# The maximum zone-centre phonon frequency without LO shift and volume per atom of crystals of two elements

Calculations with PBE+SOC in VASP give the maximum zone-centre phonon frequency without LO shift and volume per atom of the 10 crystals of two elements listed in the table below. Unlike the other columns, the mean atomic mass is not calculated but follows from the formula alone.

```
crystal    structure  mean atomic mass (u)  max. phonon at Γ, no LO shift (cm⁻¹)  volume per atom (Å³)
AlCo       CsCl type                 42.96                                327.24                 11.59
AlNi       CsCl type                 42.84                                289.35                 12.11
AlCu       CsCl type                 45.26                                239.03                 13.43
AlRh       CsCl type                 64.95                                276.10                 13.52
HfC      zinc blende                 95.25                                548.14                 15.96
SnC      zinc blende                 65.36                                543.92                 16.56
PbS        rock salt                119.63                                 46.01                 26.83
GaSb     zinc blende                 95.74                                209.08                 30.05
AlSb     zinc blende                 74.37                                304.22                 30.28
InSb     zinc blende                118.29                                164.06                 36.57
```

A larger volume per atom mostly goes together with a higher mean atomic mass in this table, although some crystals depart from this. Compare AlSb with PbS. The volume per atom is 30.28 Å³ for AlSb and 26.83 Å³ for PbS, so that of AlSb is larger. Even so, the mean atomic mass of AlSb, 74.37 u, is lower than that of PbS, 119.63 u. Consider the series AlSb 30.28 Å³, GaSb 30.05 Å³, InSb 36.57 Å³. One element is replaced by the next one down its group, but the volume per atom does not change in one direction throughout. Averaged over the 3 crystals that contain antimony, the volume per atom comes to 32.30 Å³, compared with 15.71 Å³ for the rest.